This table collects 11 crystals that contain indium together with their mean nearest-neighbour distances. The values come from calculations with rev-vdW-DF2, run in VASP. Unlike the other columns, the mean atomic mass is not calculated from the crystal structure but from the formula alone.

```
crystal     structure  mean atomic mass (u)  mean nearest-neighbour distance (Å)
InGeSbTe4         R3m                   117                                2.976
In2CuAgSe4        I-4                    90                                2.508
In8Se5S3           Cm                    88                                2.596
InAgBrCl         Amm2                    85                                2.786
Ga3InSe4         P3m1                    80                                2.524
Ga2In2SbN3       P3m1                    67                                2.133
MnInPCl           R3m                    59                                2.560
GaInO2       P6_3/mmc                    54                                2.080
InBPN            P3m1                    43                                2.083
InP2N3         P6/mmm                    36                                1.809
AlInB2N4        P-6m2                    27                                1.781
```

As a general tendency, the mean atomic mass is higher where the mean nearest-neighbour distance is larger. The trend is not followed by InAgBrCl and In2CuAgSe4. The mean nearest-neighbour distance of InAgBrCl is larger (2.786 Å, against 2.508 Å for In2CuAgSe4), while the mean atomic mass of InAgBrCl, at 85 u, is lower than the 90 u of In2CuAgSe4. Of all the crystals in the table, InGeSbTe4 has the largest mean nearest-neighbour distance, 2.976 Å, and AlInB2N4 has the smallest, 1.781 Å.

Calculations of this kind say nothing about whether each of these crystals can be made, and some of them exist only on paper.